### Calculated defect formation energy and maximum shift of a host atom of point defects in crystals that contain nitrogen

Below are the defect formation energy and maximum shift of a host atom of 16 point defects in crystals that contain nitrogen. They were calculated with PBE. The program was VASP.

```
crystal	crystal structure	defect	defect formation energy (eV)	max. shift of a host atom (Å)
Ti3TlN	Pm-3m	Tl vacancy, cell of 34 atoms	2.0	0.029
Hf3NbN4	Pm-3m	Hf-on-Nb antisite, cell of 32 atoms	-1.6	0.035
Ti3NbCN3	R3m	N-on-C antisite, cell of 32 atoms	-1.3	0.046
TiN	I4/mmm	Ti vacancy, +3% biaxial strain in the (001) plane, cell of 31 atoms	3.5	0.075
Si2GeN4	P2_1/m	Ge-on-Si antisite (site 1 of 2), cell of 28 atoms	2.6	0.085
HfWN2	P-6m2	W-on-Hf antisite, cell of 36 atoms	2.8	0.086
Ga2InN3	P3m1	N vacancy (site 2 of 6), cell of 35 atoms	3.1	0.106
ZrNbCN	P4/mmm	N-on-C antisite, cell of 32 atoms	-1.5	0.107
ScInN2	R-3m	In vacancy, cell of 27 atoms	4.3	0.135
Ge2SiN4	I-42d	Si vacancy, cell of 27 atoms	10.1	0.135
AlGa5N6	Cm	Cu interstitial, cell of 37 atoms	5.7	0.146
AlGa2N3	P6_3mc	F interstitial, cell of 37 atoms	0.6	0.151
GaIn3N4	Pm	In-on-Ga antisite (site 2 of 2), cell of 32 atoms	1.0	0.155
Al2GaInN4	I-4	In vacancy, cell of 31 atoms	5.2	0.282
CaN2	I4/mmm	N vacancy, cell of 23 atoms	0.1	0.359
AlIn2N3	P3m1	F interstitial, cell of 37 atoms	-1.4	1.171
```

No clear link between the defect formation energy and the maximum shift of a host atom appears in this table. Of the crystals in the table, 4 contain aluminium. For these, the maximum shift of a host atom averages 0.438 Å. For the rest, it averages 0.113 Å. The F interstitial in AlIn2N3 has the largest maximum shift of a host atom in the table, at 1.171 Å. The Tl vacancy in Ti3TlN has the smallest, at 0.029 Å.

Every defect is neutral. The pure elements serve as the source and sink of the exchanged atoms.